Crystals that contain germanium, calculated density of states near the Fermi level, mean nearest-neighbour distance and density

Density of states near the Fermi level, mean nearest-neighbour distance and density were calculated for 13 crystals that contain germanium with LAK in VASP 6.6.1 and are collected below. Mean atomic mass: taken from the formula, not computed.

```
crystal     structure  DOS within 0.2 eV of the Fermi level (states/eV per atom)  mean atomic mass (u)  mean nearest-neighbour distance (Å)  density (g/cm³)
CaAl2Ge2        P-3m1                                                        0.0                 47.86                                 2.66             3.61
Si3Ge4Sn2C        R3m                                                        0.1                 62.42                                 2.38             4.59
Si2Ge3Pb         P3m1                                                        0.1                 80.21                                 2.48             5.17
CaCu2Ge2       I4/mmm                                                        0.3                 62.49                                 2.62             5.78
TiVGe2           R-3m                                                        0.8                 61.02                                 2.55             6.01
Zr2SiGe          Pmmm                                                        0.4                 70.79                                 2.76             6.06
GeSn        NiAs type                                                        0.4                 95.67                                 2.97             6.09
In2CdGeO6       P-6m2                                                        0.1                 51.07                                 2.00             6.28
GeSn             Fmmm                                                        0.4                 95.67                                 2.76             6.29
GeC         rock salt                                                        0.4                 42.32                                 2.18             6.79
NbWSi2Ge2        Cmmm                                                        0.2                 79.70                                 2.68             8.77
Ni2Ru2SiGe       P4mm                                                        0.3                 70.04                                 2.39             8.77
Ta2Si3Ge         Amm2                                                        0.3                 86.46                                 2.71             9.46
```

GeSn (NiAs type) has the largest mean nearest-neighbour distance in the table, 2.97 Å. In2CdGeO6 has the smallest, 2.00 Å. In most rows a larger mean nearest-neighbour distance goes with a higher mean atomic mass. Counterexample: mean nearest-neighbour distance of CaAl2Ge2 is larger than that of Ni2Ru2SiGe (2.66 Å, 2.39 Å), yet the mean atomic mass of CaAl2Ge2 is lower (47.86 u, 70.04 u). Similar mean nearest-neighbour distance, different mean atomic mass: CaAl2Ge2 (2.66 Å, 47.86 u) and NbWSi2Ge2 (2.68 Å, 79.70 u).